Poisson's ratio and formation energy of crystals of space group P4/mmm that contain rhodium

For 18 crystals of space group P4/mmm that contain rhodium the calculated Poisson's ratio and formation energy are given below. The calculations used PET-OMat-S and were run in UPET.

| crystal | Poisson's ratio | formation energy (eV/atom) |
|---|---|---|
| Al2RhMo | 0.3226 | -0.484 |
| Al5RhMo2 | 0.3119 | -0.255 |
| Al3Cu2Rh | 0.3804 | -0.497 |
| Al4CoNiRh2 | 0.3503 | -0.821 |
| Ti4CoNiRh2 | 0.4254 | -0.538 |
| Co2NiRh | 0.1844 | 0.056 |
| Mn2GaRh | 0.3509 | -0.169 |
| Al3RhIr2 | 0.2952 | -1.000 |
| Al2NiRh | 0.3132 | -0.848 |
| Al5RhW2 | 0.3122 | -0.128 |
| Al6PtRh4Ir | 0.3574 | -1.031 |
| TaRh6W | 0.2612 | -0.427 |
| Al4Ni3Rh | 0.3329 | -0.742 |
| Al8Co3Ni4Rh | 0.3137 | -0.673 |
| AlRh2Ir | 0.2763 | -0.417 |
| CuAg2Rh | 0.3577 | 0.203 |
| Al3Rh2Ru | 0.2579 | -0.967 |
| TaVRh2 | 0.3230 | -0.413 |

Poisson's ratio and formation energy do not appear to be connected in any clear way here. CuAg2Rh has the highest formation energy here, at 0.203 eV/atom, and Al6PtRh4Ir the lowest, at -1.031 eV/atom. The mean formation energy is -0.655 eV/atom for the 12 crystals that contain aluminium and -0.215 eV/atom for the rest.